For 10 point defects in crystals that contain indium we tabulate the outward shift of the neighbours and maximum shift of a host atom. These are computed results, obtained with SevenNet-0+D3(BJ) using SevenNet.

```
crystal,crystal structure,defect,mean outward shift of neighbours (Å),max. shift of a host atom (Å)
GaInAs2,R3m,"In vacancy, cell of 27 atoms",-0.4,0.5
LiInTe2,P3m1,"Li vacancy, cell of 35 atoms",-0.3,0.5
Al2InAsP2,P3m1,"Al vacancy (next to 1 As and 3 P), cell of 23 atoms",-0.2,0.4
Al2In3P5,Imm2,"Al vacancy, cell of 29 atoms",-0.3,0.4
Ga3InSe3S,P3m1,"Se-on-In antisite, cell of 32 atoms",0.0,0.3
In2CdO4,spinel,"In vacancy, cell of 27 atoms",0.2,0.3
GaInN2,Pmc2_1,"Ga vacancy, cell of 31 atoms",0.1,0.2
InAs,zinc blende,"As-on-In antisite, cell of 32 atoms",-0.1,0.1
ScInO3,P6_3/mmc,"O vacancy (3-fold site), cell of 29 atoms",0.0,0.1
Al4GaInAs2P4,C2,"Al-on-Ga antisite, cell of 48 atoms",0.0,0.0
```

The largest outward shift of the neighbours in the table belongs to the In vacancy in In2CdO4, at 0.2 Å, and the smallest to the In vacancy in GaInAs2, at -0.4 Å. As a general trend, a crystal with a larger outward shift of the neighbours tends to have a smaller maximum shift of a host atom.

The trend does not hold for the In vacancy in In2CdO4 and the As-on-In antisite in InAs. Although the outward shift of the neighbours of the In vacancy in In2CdO4 is larger (0.2 Å against -0.1 Å), its maximum shift of a host atom of 0.3 Å is larger than the 0.1 Å of the As-on-In antisite in InAs. Another counter-example is given by the Ga vacancy in GaInN2 and the Al-on-Ga antisite in Al4GaInAs2P4. Although the Ga vacancy in GaInN2 has a larger outward shift of the neighbours (0.1 Å, against 0.0 Å for the Al-on-Ga antisite in Al4GaInAs2P4), its maximum shift of a host atom of 0.2 Å is larger than the 0.0 Å found for the Al-on-Ga antisite in Al4GaInAs2P4.